We calculated outward shift of the neighbours and gap between filled and empty levels for 12 point defects in crystals that contain oxygen with r2SCAN, using VASP 6.6.1, and put the results in the table below.

```
crystal    crystal structure                                      defect  mean outward shift of neighbours (Å)  gap between filled and empty levels (eV)
CaCO3                   R-3c                 O vacancy, cell of 29 atoms                                 -0.30                                     3.667
TiSiO4                 F-43m         Si-on-Ti antisite, cell of 24 atoms                                 -0.16                                     4.092
ZnGa2O4               spinel         Ga-on-Zn antisite, cell of 28 atoms                                 -0.05                                     0.000
HfTi2VO8                  Pm   O vacancy (site 8 of 8), cell of 23 atoms                                 -0.04                                     0.628
Ba2ZnWO6               Fm-3m         Zn-on-Ba antisite, cell of 30 atoms                                 -0.01                                     2.921
LiNbO2              P6_3/mmc                 O vacancy, cell of 31 atoms                                  0.03                                     1.268
MgGaInO4                 R3m         Mg-on-Ga antisite, cell of 28 atoms                                  0.08                                     0.236
SrCaTi2O6              I-42m                Ti vacancy, cell of 39 atoms                                  0.09                                     0.000
HfSiO4              I4_1/amd                Hf vacancy, cell of 35 atoms                                  0.13                                     0.000
LiIO3                   P6_3                Li vacancy, cell of 29 atoms                                  0.15                                     0.000
TaAlO4                  C2/m                Al vacancy, cell of 35 atoms                                  0.15                                     0.573
SiO2                   P2_13  Si vacancy (site 1 of 2), cell of 23 atoms                                  0.16                                     0.000
```

Crystals with a larger outward shift of the neighbours mostly have a smaller gap between filled and empty levels. It doesn't hold for the Al vacancy in TaAlO4 compared with the Ga-on-Zn antisite in ZnGa2O4. Its outward shift of the neighbours is larger (0.15 Å against -0.05 Å), yet its gap between filled and empty levels, at 0.573 eV, is larger than that of the Ga-on-Zn antisite in ZnGa2O4, at 0.000 eV.